### Table of bulk modulus, effective electron mass and volume per atom for crystals of three elements

We calculated the bulk modulus, effective electron mass and volume per atom of 12 crystals of three elements with r2SCAN, using the unnamed plane-wave code, and the results are given below.

```
crystal     structure  bulk modulus (GPa)  electron mass (mₑ)  volume per atom (Å³)
ZrSi3O8          P2/m               280.0                0.91                 8.979
ScTaO4           Pnc2               186.5                1.52                11.645
Sc3InN4          R-3m               206.8                0.46                11.690
ZnSnO3           C2/m               139.2                0.22                12.196
MgHfO3         P4/mbm               178.2                0.35                12.225
LiCuS           P-42m                71.1                0.19                14.271
Y5GaN6          P-6m2               136.2                0.39                16.308
TaNbO5         Pmc2_1                22.8                0.78                17.256
Al2AsP           Ima2                83.0                0.30                21.683
KAg2Cl3          Immm                34.0                0.35                24.081
CaMgGe   half-Heusler                45.0                0.36                25.733
In2ICl         P4/mmm                17.4                0.37                38.347
```

For bulk modulus, the extremes were ZrSi3O8 at 280.0 GPa and In2ICl at 17.4 GPa. Where the volume per atom was larger, the bulk modulus was usually lower. One exception was CaMgGe: its volume per atom was larger than that of TaNbO5 (25.733 Å³ against 17.256 Å³), yet its bulk modulus was higher (45.0 GPa against 22.8 GPa). Across the table, the 5 crystals that contain oxygen had a mean bulk modulus of 161.3 GPa, and the others one of 84.8 GPa.